Crystals that contain nickel: calculated longitudinal speed of sound, elastic constant C33 and elastic constant C13

Here we compare 8 crystals that contain nickel in terms of their longitudinal speed of sound, elastic constant C33 and elastic constant C13. The values were computed with SevenNet-l3i5, using SevenNet.

| crystal | longitudinal speed of sound (km/s) | C33 (GPa) | C13 (GPa) |
|---|---|---|---|
| AlNi7 (I4/mmm) | 5.94 | 250.2 | 170.66 |
| Ni2IrSi6 (I4/mmm) | 5.64 | 210.9 | 163.07 |
| FeNi2Pt (P-6m2) | 4.53 | 278.0 | 88.39 |
| Ni3Os (I4/mmm) | 5.98 | 433.1 | 280.66 |
| Al2Ni9Ge (P-3m1) | 6.09 | 334.1 | 124.79 |
| Ni4Ir5 (I4/mmm) | 4.79 | 329.1 | 205.78 |
| ScVNi2 (P4/mmm) | 5.86 | 244.1 | 153.14 |
| CoNiRuSi6 (I4mm) | 6.41 | 195.3 | 168.50 |

In this table, the elastic constant C13 and the longitudinal speed of sound show no clear relation to each other. The longitudinal speed of sound is highest for CoNiRuSi6 (6.41 km/s) and lowest for FeNi2Pt (4.53 km/s).